Point defects in crystals that contain indium: substitution energy and change in volume per atom

Here we report the substitution energy and change in volume per atom for 11 point defects in crystals that contain indium, all calculated with MACE-MPA-0 using MACE.

```json
[
  {"crystal": "InPd5P", "crystal structure": "P4/mmm", "defect": "S-doped, cell of 28 atoms", "substitution energy (eV)": 1.284, "change in volume (%)": 0.416},
  {"crystal": "Al2GaInSb4", "crystal structure": "P222", "defect": "Ti-doped, cell of 32 atoms", "substitution energy (eV)": -0.286, "change in volume (%)": 1.197},
  {"crystal": "In2PO5", "crystal structure": "P-1", "defect": "As-doped, cell of 32 atoms", "substitution energy (eV)": 5.802, "change in volume (%)": 5.521},
  {"crystal": "In2Au", "crystal structure": "antifluorite", "defect": "Pt-doped, cell of 24 atoms", "substitution energy (eV)": -0.788, "change in volume (%)": -1.468},
  {"crystal": "InCu3O2", "crystal structure": "R-3m", "defect": "N-doped, cell of 24 atoms", "substitution energy (eV)": 2.483, "change in volume (%)": -1.898},
  {"crystal": "Al3InP4", "crystal structure": "P-4m2", "defect": "Sn-doped, cell of 32 atoms", "substitution energy (eV)": 0.523, "change in volume (%)": -0.211},
  {"crystal": "AlIn3BiSb3", "crystal structure": "R3m", "defect": "Ge-doped, cell of 32 atoms", "substitution energy (eV)": 0.817, "change in volume (%)": 0.694},
  {"crystal": "InAlN2", "crystal structure": "R3m", "defect": "Sn-doped, cell of 28 atoms", "substitution energy (eV)": -0.370, "change in volume (%)": 0.112},
  {"crystal": "AgInTe2", "crystal structure": "R3m", "defect": "Mg-doped, cell of 28 atoms", "substitution energy (eV)": -1.164, "change in volume (%)": 1.206},
  {"crystal": "Sc2Al2InN5", "crystal structure": "R3m", "defect": "Zn-doped, cell of 40 atoms", "substitution energy (eV)": 2.881, "change in volume (%)": 1.032},
  {"crystal": "InTlTe2", "crystal structure": "I4/mcm", "defect": "Mg-doped, cell of 32 atoms", "substitution energy (eV)": -0.016, "change in volume (%)": 2.426}
]
```

The substitution energy varies without any clear dependence on the change in volume per atom. N-doped InCu3O2 shows the smallest change in volume per atom (-1.898 %), while As-doped In2PO5 shows the largest (5.521 %). Neutral defects only: the energies count atoms as exchanged with the pure elements.